Here 9 crystals of three elements are listed with mean nearest-neighbour distance and density. These values were calculated in UPET with PET-MAD-S 1.6. The column of mean atomic mass needs no calculation. The formula fixes it.

<table>
<tr><th>crystal</th><th>mean nearest-neighbour distance (Å)</th><th>density (g/cm³)</th><th>mean atomic mass (u)</th></tr>
<tr><td>AlGa3P4 (R3m)</td><td>2.3601</td><td>3.7</td><td>45</td></tr>
<tr><td>Ga7AsP6 (R3m)</td><td>2.3637</td><td>4.3</td><td>53</td></tr>
<tr><td>RbScO2 (P6_3/mmc)</td><td>2.3322</td><td>4.6</td><td>41</td></tr>
<tr><td>GaInS3 (R-3)</td><td>2.4375</td><td>4.6</td><td>56</td></tr>
<tr><td>AlIn3As4 (Amm2)</td><td>2.5488</td><td>5.2</td><td>84</td></tr>
<tr><td>LiInSn (half-Heusler)</td><td>2.8967</td><td>5.3</td><td>80</td></tr>
<tr><td>VCuO3 (R-3)</td><td>1.8195</td><td>5.4</td><td>32</td></tr>
<tr><td>Nb4As3P (C2)</td><td>2.5836</td><td>7.6</td><td>78</td></tr>
<tr><td>PdPt2Se3 (Cmc2_1)</td><td>2.4738</td><td>10.3</td><td>122</td></tr>
</table>

Of the crystals in the table, LiInSn has the largest mean nearest-neighbour distance, at 2.8967 Å. The smallest mean nearest-neighbour distance belongs to VCuO3, at 1.8195 Å. The table shows a tendency. As the mean nearest-neighbour distance grows, the mean atomic mass mostly grows as well. The tendency fails for LiInSn and PdPt2Se3. The mean nearest-neighbour distance is 2.8967 Å for LiInSn and 2.4738 Å for PdPt2Se3. The mean atomic mass is 80 u for LiInSn and 122 u for PdPt2Se3, so that of LiInSn is lower.